Films that contain chlorine: electron affinity, band gap and ionisation energy

We compute the electron affinity, band gap and ionisation energy of 8 films that contain chlorine with r2SCAN+rVV10, using VASP 6.6.1, and collect the results in the table. The crystal structures stem from an earlier PBEsol relaxation.

| crystal | crystal structure | film | electron affinity (eV) | band gap (eV) | ionisation energy (eV) |
|---|---|---|---|---|---|
| In4N3Cl3(010) | Cm | 7.6 Å | 5.21 | 0.450 | 5.66 |
| NaAgCl2(001) | – | 11 Å, Na at the surface | 2.52 | 2.304 | 4.83 |
| Ca2SbCl(11-20) | P3m1 | 11.4 Å | 2.62 | 1.514 | 4.13 |
| Mg2PCl(11-20) | P-6m2 | 11.2 Å | 3.13 | 1.988 | 5.12 |
| AgCl(110) | rock salt | 9.6 Å | 4.31 | 1.321 | 5.63 |
| LiAgCl2(001) | – | 11 Å, Li at the surface | 2.93 | 2.570 | 5.50 |
| CsCl(110) | rock salt | 9.8 Å | 0.82 | 4.990 | 5.81 |
| KAgCl2(001) | – | 11 Å, K at the surface | 1.06 | 2.074 | 3.14 |

A larger electron affinity tends to go with a smaller band gap in this set. One exception involves LiAgCl2(001) and KAgCl2(001). The electron affinity of LiAgCl2(001) is larger (2.93 eV against 1.06 eV), but its band gap is larger (2.570 eV against 2.074 eV). At 5.21 eV, the electron affinity of In4N3Cl3(010) exceeds that of every other crystal here, and at 0.82 eV, the electron affinity of CsCl(110) falls below all the rest.